We calculate the electron affinity, minimum direct gap and ionisation energy of 8 single layers with PBEsol, using Quantum ESPRESSO 7.5, and collect the values in the table below. The crystal structures come from a prior relaxation with PBE.

```
crystal  electron affinity (eV)  minimum direct gap (eV)  ionisation energy (eV)
ZrSnS4                     6.36                    0.775                     6.6
BrO3                       7.19                    0.929                     8.1
ZrPtS4                     5.31                    1.013                     6.1
GeSn2S6                    5.49                    1.436                     6.7
NbReS4                     4.55                    1.523                     5.8
PtSnS4                     4.94                    1.688                     6.1
HgSnCl4                    5.08                    2.135                     6.9
CdSnCl4                    3.89                    3.341                     6.8
```

The minimum direct gap ranges from 0.775 eV for ZrSnS4 to 3.341 eV for CdSnCl4. A larger electron affinity tends to go with a smaller minimum direct gap in this table. Counter to this tendency, the minimum direct gap of HgSnCl4 (2.135 eV) is larger than that of NbReS4 (1.523 eV), even though the electron affinity of HgSnCl4 is larger (5.08 eV vs 4.55 eV). Averaged over the 5 crystals that contain sulfur, the minimum direct gap is 1.287 eV, compared with 2.135 eV for the rest.